The table lists the minimum direct gap, formation energy and effective electron mass of 8 crystals of space group Pmmm. All values were calculated with r2SCAN in the unnamed code.

```
crystal      minimum direct gap (eV)  formation energy (eV/atom)  electron mass (mₑ)
Zr3GeO8                         1.60                     -2.9747                 1.0
BaSrHfTiO6                      2.91                     -3.5182                 0.7
SrHfSnPbO6                      4.00                     -2.5983                 0.5
BaSrZrHfO6                      4.05                     -3.6020                 0.5
BaSrZrSnO6                      4.43                     -3.0303                 0.4
MgZnCd2S4                       0.89                     -0.9233                 0.2
Cs2Pb2I3Br3                     1.64                     -1.4448                 0.2
Sn2Pb2N3F3                      0.36                     -0.6941                 0.2
```

There is an inverse tendency between minimum direct gap and formation energy. Crystals with a larger minimum direct gap mostly show a lower formation energy. The trend does not hold for SrHfSnPbO6 and Zr3GeO8. SrHfSnPbO6 has a larger minimum direct gap than Zr3GeO8 (4.00 eV and 1.60 eV). Its formation energy of -2.5983 eV/atom is still higher than the -2.9747 eV/atom of Zr3GeO8. Of all crystals listed, BaSrZrSnO6 has the largest minimum direct gap (4.43 eV). Sn2Pb2N3F3 has the smallest minimum direct gap (0.36 eV).